In this section we look at 7 crystals of space group Pnma, whose band gaps were calculated with HSE06 in the unnamed plane-wave code and are given in the table below. The geometries entering these calculations come from a prior relaxation with r2SCAN+rVV10. The mean atomic mass in the table is not a result of the calculations but follows directly from the formula.

```
crystal  band gap (eV)  mean atomic mass (u)
Se2C               2.7                 56.65
Ga2Se3             2.1                 75.27
GeSe               1.4                 75.80
As2Se3             1.3                 77.35
Sb2Se3             1.4                 96.09
SnSe               1.0                 98.84
SnTe               0.5                123.16
```

The band gap ranges from 0.5 eV for SnTe up to 2.7 eV for Se2C. In most cases, a crystal with a higher mean atomic mass has a smaller band gap, though this should be read as a tendency rather than a strict rule. The tendency does not hold for Sb2Se3 and As2Se3. With a higher mean atomic mass (96.09 u against 77.35 u), Sb2Se3 still has a larger band gap (1.4 eV against 1.3 eV).